Degree of spin polarisation near the Fermi level, maximum atomic spin moment and density of states near the Fermi level in a set of crystals of four elements

This table holds calculated degree of spin polarisation near the Fermi level, maximum atomic spin moment and density of states near the Fermi level for 6 crystals of four elements. The method was LDA, run in the unnamed code. Structural relaxation was done first, with r2SCAN, not with the method used for the values here.

```
crystal	structure	degree of spin polarisation (%)	max. spin moment of an atom (μB)	DOS within 0.2 eV of the Fermi level (states/eV per atom)
CoNi4Pd2Pt	P4mm	59.39	1.9	1.495
Ba2TiRuO6	P4/mmm	4.24	0.1	0.420
FeNi4Pd2Pt	P4mm	49.81	2.9	1.325
Ba2NbRuO6	P4/mmm	4.69	0.2	0.444
Ba2HfRuO6	P4/mmm	5.36	0.3	0.467
Ba2ZrRuO6	P4/mmm	5.09	0.3	0.472
```

FeNi4Pd2Pt has the largest maximum atomic spin moment in the table, at 2.9 μB. Ba2TiRuO6 has the smallest maximum atomic spin moment, at 0.1 μB. Crystals with a larger maximum atomic spin moment tend to have a higher density of states near the Fermi level as well. The rule is not strict. FeNi4Pd2Pt and CoNi4Pd2Pt break the pattern. With 2.9 μB against 1.9 μB, FeNi4Pd2Pt has the larger maximum atomic spin moment. Its density of states near the Fermi level of 1.325 states/eV per atom is lower than the 1.495 states/eV per atom of CoNi4Pd2Pt.